## Table of shear modulus and formation energy for crystals of space group Pmmm

This table gives the shear modulus and formation energy of 11 crystals of space group Pmmm. The values come from PET-OMat-S calculations run in UPET.

```json
[
  {"crystal": "Ce4CdCu2Au", "shear modulus (GPa)": 32, "formation energy (eV/atom)": -0.2230},
  {"crystal": "NiCuIrMo", "shear modulus (GPa)": 73, "formation energy (eV/atom)": 0.0819},
  {"crystal": "MnFe2Ni5Ir4", "shear modulus (GPa)": 109, "formation energy (eV/atom)": -0.0883},
  {"crystal": "Fe2PdRu", "shear modulus (GPa)": 89, "formation energy (eV/atom)": 0.1056},
  {"crystal": "Mn2CuIr", "shear modulus (GPa)": 91, "formation energy (eV/atom)": 0.0016},
  {"crystal": "Ta2Ni5Pd5", "shear modulus (GPa)": 79, "formation energy (eV/atom)": -0.2782},
  {"crystal": "PdPt3", "shear modulus (GPa)": 40, "formation energy (eV/atom)": -0.0290},
  {"crystal": "Fe2CoAu", "shear modulus (GPa)": 52, "formation energy (eV/atom)": 0.0786},
  {"crystal": "MnFe2Co2Ni7", "shear modulus (GPa)": 89, "formation energy (eV/atom)": -0.0714},
  {"crystal": "GaFe2Cu2Ag3", "shear modulus (GPa)": 33, "formation energy (eV/atom)": 0.2317},
  {"crystal": "TiAlCoMo", "shear modulus (GPa)": 57, "formation energy (eV/atom)": -0.2655}
]
```

- The highest formation energy in the table belongs to GaFe2Cu2Ag3, at 0.2317 eV/atom. The lowest belongs to Ta2Ni5Pd5, at -0.2782 eV/atom.
- These data show no clear dependence of the shear modulus on the formation energy.
- Split the table by whether the crystals contain iron. The 5 that do have a mean formation energy of 0.0512 eV/atom. The others average -0.1187 eV/atom.